# Substitution energy and change in volume per atom across point defects in crystals that contain selenium

The table lists substitution energy and change in volume per atom for 13 point defects in crystals that contain selenium. We compute every value with PET-OMat-S+D3(BJ), running UPET.

```
crystal,crystal structure,defect,substitution energy (eV),change in volume (%)
Zn3SeS2,P3m1,"Cd-doped, cell of 36 atoms",0.5,1.4
In4Te2SeS,P3m1,"Sb-doped, cell of 32 atoms",1.4,2.1
InSe,P-6m2,"Re-doped, cell of 32 atoms",3.6,-1.1
Ga2SeS,P3m1,"Cd-doped, cell of 32 atoms",0.9,0.7
Sb2Te2Se,R-3m,"Ge-doped, cell of 35 atoms",0.0,-1.2
ZrHfSnSe6,P3m1,"As-doped, cell of 36 atoms",2.1,-0.5
InCdAgSe3,Cm,"Au-doped, cell of 36 atoms",1.6,-0.8
Al2SeS,P-6m2,"Fe-doped, cell of 32 atoms",2.0,-0.7
PtSnSe2S2,P3m1,"P-doped, cell of 36 atoms",0.6,-0.9
W2Mo2SeS7,Cm,"Sb-doped, cell of 24 atoms",2.2,1.9
SnSe2,CdI2 type,"Te-doped, cell of 27 atoms",0.5,0.2
MoTeSe,P-6m2,"Br-doped, cell of 24 atoms",0.6,1.0
BiSeI,Pnma,"S-doped, cell of 24 atoms",1.4,-2.0
```

Re-doped InSe has the highest substitution energy in the table, 3.6 eV, and Ge-doped Sb2Te2Se has the lowest, 0.0 eV. Substitution energy goes up and down with no clear relation to change in volume per atom in these crystals. Among these crystals, 3 contain indium. Their substitution energy averages 2.2 eV, compared with 1.1 eV for the others. The defects are neutral, and their energies are for atoms exchanged with the pure elements.